# Calculated band gaps of crystals of space group I-4m2

Below are the band gaps of 6 crystals of space group I-4m2. The values come from HISS+SOC calculations done in the unnamed plane-wave code, not from measurement. The geometries used here come from an earlier relaxation with r2SCAN. Unlike the other columns, the mean atomic mass is simply worked out from the formula.

```
crystal	band gap (eV)	mean atomic mass (u)
BaMgAgGe2	0.00	83.0
Ga3In2Sb5	0.45	104.8
In2AgAsSe2	0.80	95.1
Ga3In2As5	0.96	81.3
Ga3In2P5	2.27	59.4
Ga3In2N5	2.36	50.9
```

As a rule, the band gap tends to be smaller where the mean atomic mass is higher. Compare Ga3In2Sb5 and BaMgAgGe2: Ga3In2Sb5 has a higher mean atomic mass, 104.8 u against 83.0 u, and still its band gap of 0.45 eV is larger than the 0.00 eV of BaMgAgGe2. The series Ga3In2N5 2.36 eV, Ga3In2P5 2.27 eV, Ga3In2As5 0.96 eV, Ga3In2Sb5 0.45 eV replaces one element by the next heavier member of its group, and the band gap drops each time. At the top of the range in band gap sits Ga3In2N5 with 2.36 eV, and at the bottom BaMgAgGe2 with 0.00 eV.